# A survey of point defects in crystals that contain germanium: computed gap between filled and empty levels and maximum atomic spin moment

Gathered in the table are 11 point defects in crystals that contain germanium, together with their gap between filled and empty levels and maximum atomic spin moment as calculated with VASP 6.6.1 using AM05. Structural relaxation preceded the calculations and was performed with PBE.

```
crystal     crystal structure                                      defect  gap between filled and empty levels (eV)  max. spin moment of an atom (μB)
Si2GeN4                    P1                  Sb-doped, cell of 28 atoms                                     0.143                              0.22
Si5Ge7N16                  P1                   C-doped, cell of 28 atoms                                     0.708                              0.37
MgGeO3                    R-3                  Ag-doped, cell of 40 atoms                                     0.000                              0.41
Ge3N4                   I-43d                   C-doped, cell of 28 atoms                                     0.599                              0.36
HfGeO4                   Cmmm                                     6.25% N                                     0.402                              0.47
Mg2TiGeO6                  R3         Mg-on-Ge antisite, cell of 40 atoms                                     0.023                              0.21
Si5GeN8                    Pm  Si vacancy (site 5 of 5), cell of 27 atoms                                     0.000                              0.64
Si3GeSn2N8                 Pm  Sn vacancy (site 2 of 2), cell of 27 atoms                                     0.000                              0.57
HfGe5N8                    Pm                   C-doped, cell of 28 atoms                                     0.350                              0.38
Hf2SiGeO8                 I-4                  Ta-doped, cell of 24 atoms                                     0.348                              0.67
Mg2GeSnO6                  R3                  Sb-doped, cell of 40 atoms                                     0.000                              0.21
```

Within this table, the gap between filled and empty levels and the maximum atomic spin moment show no clear relation to each other. A similar gap between filled and empty levels does not guarantee a similar maximum atomic spin moment: C-doped HfGe5N8 and Ta-doped Hf2SiGeO8, with 0.350 eV and 0.348 eV, have maximum atomic spin moments of 0.38 μB and 0.67 μB.